# Results for point defects in crystals that contain aluminium: maximum gap near the Fermi level and maximum shift of a host atom

Below are the maximum gap near the Fermi level and maximum shift of a host atom of 13 point defects in crystals that contain aluminium. They were calculated with the unnamed code, using r2SCAN+D4.

| crystal | crystal structure | defect | max. gap near the Fermi level (eV) | max. shift of a host atom (Å) |
|---|---|---|---|---|
| Al2Se5 | C2/m | Se interstitial, cell of 36 atoms | 0.96 | 0.617 |
| AlGa3O6 | R3 | O vacancy (site 2 of 2), cell of 39 atoms | 3.20 | 0.467 |
| Cs3AlF6 | Fm-3m | Al vacancy, cell of 39 atoms | 6.21 | 0.391 |
| Al2SbP | R3m | F interstitial, cell of 29 atoms | 0.90 | 0.354 |
| AlGaO3 | R3c | Al vacancy, cell of 39 atoms | 4.03 | 0.334 |
| Al4PN3 | P-43m | N-on-P antisite, cell of 64 atoms | 0.39 | 0.271 |
| Al2In2BiP3 | Pm | Bi-on-In antisite (next to 1 Bi and 3 P), cell of 32 atoms | 0.48 | 0.256 |
| AlGa3In2N6 | P3m1 | Al-on-In antisite (site 2 of 2), cell of 36 atoms | 1.09 | 0.241 |
| Al3GaP4 | P-43m | P vacancy, cell of 31 atoms | 1.34 | 0.213 |
| Al2S3 | R-3c | Al vacancy, cell of 39 atoms | 2.75 | 0.200 |
| AlGaIn2O6 | P-6m2 | Li interstitial, cell of 31 atoms | 2.42 | 0.147 |
| Al2GaAs2P | P3m1 | P-on-Ga antisite, cell of 24 atoms | 0.34 | 0.070 |
| AlN | zinc blende | N vacancy, cell of 53 atoms | 2.95 | 0.005 |

The largest maximum gap near the Fermi level was found for the Al vacancy in Cs3AlF6, at 6.21 eV. The smallest maximum gap near the Fermi level belonged to the P-on-Ga antisite in Al2GaAs2P, at 0.34 eV. No clear relation between maximum shift of a host atom and maximum gap near the Fermi level was seen in this table. The mean maximum gap near the Fermi level was 0.69 eV for the 5 crystals that contain phosphorus, and 2.95 eV for the rest.